**Calculated Poisson's ratio, minimum optical phonon frequency and maximum zone-centre phonon frequency without LO shift of crystals of space group Cmmm**

This table holds calculated Poisson's ratio, minimum optical phonon frequency and maximum zone-centre phonon frequency without LO shift of 16 crystals of space group Cmmm. Method: PET-OMAD-S, program: UPET 0.3.1.

```
crystal     Poisson's ratio  min. optical phonon at Γ (cm⁻¹)  max. phonon at Γ, no LO shift (cm⁻¹)
Y2ScAlN4               0.23                             -212                                   676
TiVSi2                 0.33                               43                                   397
LaYPt4Si4              0.40                               50                                   364
Li3BiSe4               0.28                               50                                   314
Mg2Cd2SeS3             0.27                               56                                   288
TiMoS4                 0.33                               65                                   434
HfSi2SnO8              0.27                               84                                   846
AuRh3                  0.30                               89                                   238
TaMo3                  0.35                               96                                   248
NbWMo2                 0.34                               97                                   241
TiNbAl6                0.18                              118                                   365
Hf4C3O                 0.23                              125                                   666
WSnO4                  0.27                              134                                   652
TaMo                   0.37                              160                                   220
TiMo                   0.39                              175                                   235
WSi3O8                 0.26                              186                                   874
```

A lower maximum zone-centre phonon frequency without LO shift is mostly found in crystals whose Poisson's ratio is higher. Compare LaYPt4Si4 and AuRh3: the Poisson's ratio is higher for LaYPt4Si4 (0.40, against 0.30), but the maximum zone-centre phonon frequency without LO shift is higher (364 cm⁻¹, against 238 cm⁻¹). A further exception: HfSi2SnO8 has a higher Poisson's ratio than TiNbAl6, 0.27 against 0.18, but its maximum zone-centre phonon frequency without LO shift is higher, 846 cm⁻¹ against 365 cm⁻¹. The Poisson's ratio is highest for LaYPt4Si4, at 0.40, and lowest for TiNbAl6, at 0.18. Where the table shows a negative frequency, the mode is imaginary. The structure in this form is then not stable.